Calculated with PBEsol in VASP, the volume per atom, density of states near the Fermi level and density of 14 crystals of space group P4/mmm are set out below. The mean atomic mass requires no calculation, being determined by the formula.

```
crystal     volume per atom (Å³)  DOS within 0.2 eV of the Fermi level (states/eV per atom)  mean atomic mass (u)  density (g/cm³)
V2CrFe                      11.6                                                       0.64                    52            7.522
Ti4Co5Ni                    12.1                                                       1.15                    54            7.495
VIr                         13.5                                                       1.07                   122           14.987
Al4NiCuW2                   13.8                                                       0.83                    75            8.963
MnAlInNi                    13.9                                                       0.54                    64            7.653
TiInRu2                     15.2                                                       0.72                    91            9.987
Al4CoCu                     15.3                                                       0.49                    38            4.181
LaTaGe2O6                   15.3                                                       0.28                    56            6.099
AlInPt5                     16.0                                                       0.64                   160           16.521
Mg3Ag2P2Se                  18.2                                                       0.38                    54            4.889
AgSe3                       21.3                                                       0.43                    86            6.717
Cd2TeS                      23.7                                                       0.22                    96            6.748
CsScBr2Cl                   29.2                                                       0.53                    75            4.248
Rb2AlTlCl6                  30.4                                                       0.11                    61            3.360
```

Where the density of states near the Fermi level is higher, the volume per atom is generally smaller. CsScBr2Cl is an exception: its density of states near the Fermi level is higher than that of LaTaGe2O6 (0.53 states/eV per atom against 0.28 states/eV per atom), yet its volume per atom is larger (29.2 Å³ against 15.3 Å³). The density of states near the Fermi level ranges from 0.11 states/eV per atom for Rb2AlTlCl6 to 1.15 states/eV per atom for Ti4Co5Ni.